Table of effective electron mass, lattice parameter a, shear modulus and Debye temperature for crystals of space group Pmn2_1 that contain sulfur

We calculated the effective electron mass, lattice parameter a, shear modulus and Debye temperature of 6 crystals of space group Pmn2_1 that contain sulfur with PBEsol. The runs were done in VASP 6.6.1. The table shows the results.

```
crystal  electron mass (mₑ)  a (Å)  shear modulus (GPa)  elastic Debye temperature (K)
In2SeS                  0.2   4.04                   20                            211
GaInTeS                 0.2   4.08                   22                            220
GaInS2                  0.3   3.77                   26                            273
AlInS2                  0.4   3.75                   22                            281
FeSeS                   1.4   3.45                  117                            577
RuSO                    0.5   3.32                  111                            582
```

Crystals with a higher shear modulus mostly have a larger effective electron mass. The tendency does not hold for GaInS2 and AlInS2. The shear modulus of GaInS2 is higher (26 GPa, against 22 GPa for AlInS2). Its effective electron mass is smaller (0.3 mₑ, against 0.4 mₑ). The shear modulus is highest for FeSeS (117 GPa) and lowest for In2SeS (20 GPa).